The longitudinal speed of sound, Poisson's ratio and density in this table were calculated for 16 crystals that contain lithium with SevenNet-0. The calculations were run in SevenNet.

| crystal | longitudinal speed of sound (km/s) | Poisson's ratio | density (g/cm³) |
|---|---|---|---|
| NaLi2Lu3Rh3Sb3 (Imm2) | 3.680 | 0.4159 | 9.3 |
| LiHgPO4 (Pnma) | 3.829 | 0.4046 | 5.7 |
| LiGa2AgO4 (P3m1) | 4.825 | 0.3822 | 5.2 |
| LiCoIrSi (P3m1) | 5.109 | 0.3752 | 10.3 |
| LiErAg2 (P4/mmm) | 3.157 | 0.3440 | 7.7 |
| Li2CoGeO4 (P2/m) | 5.914 | 0.3333 | 4.7 |
| Li4CuAgAu2O4 (Fmm2) | 3.644 | 0.3323 | 6.9 |
| LiCo2Si (Heusler) | 6.421 | 0.3253 | 6.2 |
| LiZnF3 (Pnma) | 5.361 | 0.3160 | 4.0 |
| Li8SeS3O16 (P1) | 5.062 | 0.3046 | 2.3 |
| Li2ZnSnS4 (I-4) | 4.347 | 0.2973 | 3.1 |
| Li2Al2SiGe3O12 (P1) | 6.930 | 0.2934 | 3.9 |
| Li8TiGeO8 (Amm2) | 6.912 | 0.2760 | 2.8 |
| Na5Li3HfO6 (R3) | 5.456 | 0.2664 | 3.7 |
| Li3Al2GaO6 (C2/m) | 7.608 | 0.2568 | 3.9 |
| KLiTa2O6 (Cmmm) | 6.348 | 0.2125 | 6.6 |

Among these crystals, Li3Al2GaO6 has the highest longitudinal speed of sound, at 7.608 km/s, and LiErAg2 the lowest, at 3.157 km/s. As a rule, though with some exceptions, the crystals with the higher Poisson's ratios have the lower longitudinal speeds of sound.

For Li2CoGeO4 (Poisson's ratio 0.3333, longitudinal speed of sound 5.914 km/s) and Li2ZnSnS4 (Poisson's ratio 0.2973, longitudinal speed of sound 4.347 km/s), the tendency fails: the higher Poisson's ratio belongs to Li2CoGeO4, yet its longitudinal speed of sound is higher. Although their Poisson's ratios are close (0.3333 for Li2CoGeO4, 0.3323 for Li4CuAgAu2O4), the longitudinal speeds of sound of Li2CoGeO4 and Li4CuAgAu2O4 differ clearly: 5.914 km/s against 3.644 km/s.